For 11 crystals that contain cobalt I ran rSCAN calculations in GPAW to get the density of states near the Fermi level and density. The values are in the table.

| crystal | DOS within 0.2 eV of the Fermi level (states/eV per atom) | density (g/cm³) |
|---|---|---|
| ZrCo2 (cubic Laves) | 1.21 | 8.69 |
| AlCo2Ge2 (P-3m1) | 0.37 | 7.28 |
| LuGa5Co (P4/mmm) | 0.25 | 8.47 |
| ZrGa5Co (P4/mmm) | 0.34 | 7.49 |
| Co3Ni (I4/mmm) | 0.75 | 9.13 |
| CoSi (rock salt) | 0.66 | 5.80 |
| AlGa2Co2 (P-3m1) | 0.77 | 7.07 |
| CoPdGe2 (Pmn2_1) | 0.34 | 8.93 |
| CoSi (zinc blende) | 0.46 | 4.46 |
| CoSi2 (fluorite) | 0.32 | 5.07 |
| AlCo2Si2 (P-3m1) | 0.29 | 5.52 |

I get the lowest density of states near the Fermi level for LuGa5Co (0.25 states/eV per atom) and the highest density of states near the Fermi level for ZrCo2 (1.21 states/eV per atom). The density of states near the Fermi level does not follow the density in any obvious way here.